### Calculated minimum direct gap, effective electron mass and lattice parameter a of crystals of space group Fm-3m that contain oxygen

Calculations with optB88-vdW in SIESTA supply the minimum direct gap, effective electron mass and lattice parameter a of the 6 crystals of space group Fm-3m that contain oxygen gathered in the following table.

```
crystal,minimum direct gap (eV),electron mass (mₑ),a (Å)
Sr2ScNbO6,2.66,0.594,8.137
Ba2HfTiO6,2.38,0.650,8.214
Ba2TiSnO6,2.45,0.444,8.216
Ba2ZrTiO6,2.31,0.615,8.230
Ba2TiPbO6,1.03,0.347,8.375
Ba2ZrPbO6,1.75,0.349,8.572
```

Broadly, the minimum direct gap and the lattice parameter a move in opposite directions, with some exceptions. For Ba2TiSnO6, the minimum direct gap of 2.45 eV exceeds the 2.38 eV of Ba2HfTiO6, yet its lattice parameter a is larger, 8.216 Å against 8.214 Å, contrary to the trend. With 8.572 Å, Ba2ZrPbO6 has the largest lattice parameter a in the table, and Sr2ScNbO6 has the smallest, at 8.137 Å.